# Crystals of space group P2/m that contain tin: lattice parameter c, mean nearest-neighbour distance and band gap

This table contains 7 crystals of space group P2/m that contain tin together with their lattice parameter c, mean nearest-neighbour distance and band gap, each calculated with PBE as implemented in SIESTA.

```
crystal        c (Å)  mean nearest-neighbour distance (Å)  band gap (eV)
Au3PdSn4        7.51                               2.8337           0.00
CuAu3Sn4        7.61                               2.7862           0.00
NiAu3Sn4        7.50                               2.7285           0.00
Cu3AuSn4        7.44                               2.6648           0.00
CoNi3Sn4        6.94                               2.5873           0.00
Sr4ZrHf2SnO12   8.22                               2.1831           3.57
Mg4SiSnO8       9.34                               1.9781           3.13
```

Crystals with a larger mean nearest-neighbour distance tend to have a smaller band gap, although not without exception. Although the mean nearest-neighbour distance of Sr4ZrHf2SnO12 (2.1831 Å) is larger than that of Mg4SiSnO8 (1.9781 Å), the band gap of Sr4ZrHf2SnO12 (3.57 eV) is larger than that of Mg4SiSnO8 (3.13 eV). The mean nearest-neighbour distance ranges from 1.9781 Å for Mg4SiSnO8 to 2.8337 Å for Au3PdSn4.

The band gaps obtained with PBE tend to fall below the measured ones.